In the table that follows, 9 crystals that contain antimony are listed together with their minimum direct gap, mean nearest-neighbour distance and effective electron mass, as calculated with optB88-vdW in CP2K 2026.2. Unlike the other quantities, the mean atomic mass follows from the formula and is not a calculated result.

```
crystal             mean atomic mass (u)  minimum direct gap (eV)  mean nearest-neighbour distance (Å)  electron mass (mₑ)
Al6BiSb5 (P-4m2)                   81.64                      1.0                                2.710               0.062
Al2SbAs (R3m)                      62.66                      0.4                                2.543               0.092
AlSb (wurtzite)                    74.37                      1.1                                2.694               0.154
Al7Sb2P5 (R3m)                     41.95                      0.7                                2.419               0.354
Al6SbP5 (P3m1)                     36.54                      0.5                                2.408               0.372
Cs2NaSbCl6 (Fm-3m)                 62.33                      3.2                                2.910               0.584
AuSbF4 (Cmmm)                      65.79                      0.5                                2.271               0.694
NbSbCl8 (Cmmm)                     49.83                      1.1                                2.414               0.836
CsSbP2O8 (P-3)                     37.05                      2.6                                1.718               1.133
```

The mean nearest-neighbour distance tends to be smaller where the effective electron mass is larger. An exception is provided by Cs2NaSbCl6 and Al2SbAs. The effective electron mass is larger for Cs2NaSbCl6, at 0.584 mₑ compared with 0.092 mₑ, yet the mean nearest-neighbour distance of Cs2NaSbCl6 is larger, at 2.910 Å compared with 2.543 Å. Among the crystals listed, Cs2NaSbCl6 has the largest mean nearest-neighbour distance, at 2.910 Å, whereas the smallest mean nearest-neighbour distance, 1.718 Å, belongs to CsSbP2O8.